**Mean nearest-neighbour distance, formation energy and density of states near the Fermi level for a set of crystals that contain carbon**

This file holds mean nearest-neighbour distance, formation energy and density of states near the Fermi level for 13 crystals that contain carbon. The values come from rev-vdW-DF2 calculations run in VASP. The mean atomic mass is given by the formula of each crystal. It is not a result of the calculations. The calculations cannot tell whether each crystal can be made. Some of them are known only from calculations.

| crystal | mean nearest-neighbour distance (Å) | mean atomic mass (u) | formation energy (eV/atom) | DOS within 0.2 eV of the Fermi level (states/eV per atom) |
|---|---|---|---|---|
| SiC (WC type) | 2.094 | 20 | 1.035 | 0.288 |
| TiSi2C3 (Imm2) | 1.804 | 23 | 0.214 | 0.432 |
| Si2GeC (Pmm2) | 2.093 | 35 | 0.375 | 0.146 |
| Al4SnC2 (R3m) | 2.159 | 36 | 0.037 | 0.228 |
| TiSi3SnC3 (P3m1) | 2.030 | 36 | 0.007 | 0.375 |
| GeC (WC type) | 2.248 | 42 | 1.543 | 0.390 |
| GeAs2CS5 (P3m1) | 2.395 | 44 | 0.319 | 0.455 |
| BeAg2SiC2 (P-6m2) | 2.060 | 46 | 0.598 | 0.275 |
| WSiC2 (P3m1) | 1.943 | 59 | 0.217 | 0.343 |
| VGeSnC (R3m) | 2.190 | 64 | 0.377 | 0.594 |
| Te3CO (Cm) | 2.251 | 82 | 0.424 | 0.313 |
| Te3CS (Cm) | 2.371 | 85 | 0.668 | 0.257 |
| Hf2GaC (P6_3/mmc) | 2.429 | 110 | −0.827 | 0.299 |

Knowing the formation energy of a crystal here does not help predict its density of states near the Fermi level. Compare Si2GeC (formation energy 0.375 eV/atom, density of states near the Fermi level 0.146 states/eV per atom) with VGeSnC (formation energy 0.377 eV/atom, density of states near the Fermi level 0.594 states/eV per atom). The formation energy is close, the density of states near the Fermi level is clearly different.